This covers 6 crystals that contain rubidium. The density, mean nearest-neighbour distance and band gap in the table were all obtained from LDA calculations in GPAW.

| crystal | structure | density (g/cm³) | mean nearest-neighbour distance (Å) | band gap (eV) |
|---|---|---|---|---|
| RbScCuN2 | P-4m2 | 4.215 | 2.2310 | 0.00 |
| RbLuO2 | R-3m | 6.893 | 2.2941 | 0.35 |
| RbKPb2O3 | R-3m | 6.374 | 2.3691 | 1.35 |
| RbScS2 | R-3m | 3.568 | 2.7220 | 1.46 |
| RbLiS | P4/nmm | 3.164 | 2.7414 | 2.90 |
| RbBi2 | cubic Laves | 8.027 | 3.5183 | 0.00 |

The band gap and the density tend to move in opposite directions here. Where the band gap is larger, the density is usually lower. It doesn't hold for RbLuO2 and RbScCuN2. With 0.35 eV against 0.00 eV, RbLuO2 has the larger band gap of the two, yet its density (6.893 g/cm³) is higher than that of RbScCuN2 (4.215 g/cm³).